**Calculated bulk modulus and volume per atom of crystals of two elements**

For 9 crystals of two elements, the bulk modulus and volume per atom were calculated with PBE+D3(BJ) using GPAW 26.7.0, and the results are collected below.

```
crystal  structure  bulk modulus (GPa)  volume per atom (Å³)
WS2            R3m                  66                 17.35
TiS2      P6_3/mmc                  50                 18.30
BaCl2     fluorite                  32                 32.48
CuBr      wurtzite                  51                 22.46
AuSe3       P4/mmm                  64                 21.53
HfTe2       P6_3mc                  30                 29.02
BiTe         P-3m1                  40                 33.50
WO2         rutile                 300                 11.10
RuSe2     P6_3/mmc                  55                 19.55
```

In most cases, the larger the volume per atom, the lower the bulk modulus. The trend does not hold for AuSe3 and TiS2, among others: AuSe3 has the larger volume per atom of the two (21.53 Å³ against 18.30 Å³) but a higher bulk modulus (64 GPa against 50 GPa). Values of volume per atom range from 11.10 Å³ for WO2 to 33.50 Å³ for BiTe.